**Volume per atom, minimum optical phonon frequency and Poisson's ratio across crystals that contain silicon, as calculated**

The volume per atom, minimum optical phonon frequency and Poisson's ratio shown for these 15 crystals that contain silicon are calculated values, obtained with PET-MAD-S 1.6 in UPET.

```
crystal              volume per atom (Å³)  min. optical phonon at Γ (cm⁻¹)  Poisson's ratio
Nb2Mo2Si7Ge (P4mm)                 14.069                           104.54            0.140
WSiGe (Cmcm)                       14.200                           146.70            0.183
TiNb2Si2 (P4/mbm)                  15.600                           156.17            0.216
SiGeO4 (Cmmm)                       8.537                           199.63            0.225
Si7C3 (R3m)                        13.433                            99.66            0.243
ZrSi3Ge4 (Cm)                      18.800                            84.99            0.244
PdPtIr2Si4 (Pm)                    14.530                            73.69            0.262
Hf3TaSi3Ge (Pm)                    16.666                            98.44            0.265
Cs2SiS4 (C2/m)                     32.160                            39.29            0.271
SiSn (P-3m1)                       26.969                            55.87            0.296
Na2CdSi (F-43m)                    20.441                           135.14            0.301
Ti4PdPt3Si4 (P-43m)                16.747                           112.67            0.320
CdSiAs2 (R3m)                      24.962                            53.74            0.327
ZrTiSi2 (Cmmm)                     16.291                            46.69            0.340
CdSiBi2 (P3m1)                     34.588                            28.92            0.403
```

Of all the crystals listed, CdSiBi2 has the highest Poisson's ratio (0.403) and Nb2Mo2Si7Ge the lowest Poisson's ratio (0.140). Crystals with a higher Poisson's ratio tend to have a larger volume per atom as well.

ZrTiSi2 and Cs2SiS4 do not fit the pattern. The Poisson's ratio of ZrTiSi2, 0.340, is higher than that of Cs2SiS4, 0.271, but its volume per atom is smaller: 16.291 Å³ versus 32.160 Å³. A mean Poisson's ratio of 0.344 for the 3 crystals that contain cadmium stands against 0.250 for all the others.